This exercise uses 12 crystals that contain scandium. Their mean nearest-neighbour distance and band gap come from calculations with PBEsol in VASP. Unlike the other values, the mean atomic mass follows directly from the formula.

```
crystal,mean nearest-neighbour distance (Å),mean atomic mass (u),band gap (eV)
Sc2GeTe4 (Cccm),2.88,96.1,0.2
ScTi6V (P-6m2),2.83,47.9,0.0
La3ScC (Pm-3m),2.81,94.7,0.0
ScAlGa (Imma),2.77,47.2,0.0
ScZrIr4 (F-43m),2.74,150.8,0.0
ScSe (P6_3/mmc),2.67,62.0,0.0
Li2Sc2TeSe3 (R3m),2.57,58.5,0.7
ScCu3S3 (R-3),2.31,47.4,0.9
Y3Sc2GaN6 (P2/m),2.24,42.5,0.3
SrCaScReO6 (R-3m),2.11,45.5,0.0
Sc2InN3 (P3m1),2.10,41.1,1.7
ScV3NiN5 (Amm2),1.81,32.7,0.0
```

Sort the crystals by mean nearest-neighbour distance. The mean atomic mass then mostly grows as well. So a larger mean nearest-neighbour distance tends to mean a higher mean atomic mass. The trend fails for ScTi6V and ScZrIr4. Their mean nearest-neighbour distance values are 2.83 Å and 2.74 Å. Their mean atomic mass values are 47.9 u and 150.8 u. The mean atomic mass of ScTi6V is lower, although its mean nearest-neighbour distance is larger. Compare La3ScC with ScAlGa. The mean nearest-neighbour distance is almost equal, 2.81 Å and 2.77 Å. But the mean atomic mass is 94.7 u for La3ScC and 47.2 u for ScAlGa. Sc2GeTe4 has the largest mean nearest-neighbour distance in the table, 2.88 Å. The smallest mean nearest-neighbour distance belongs to ScV3NiN5, with 1.81 Å.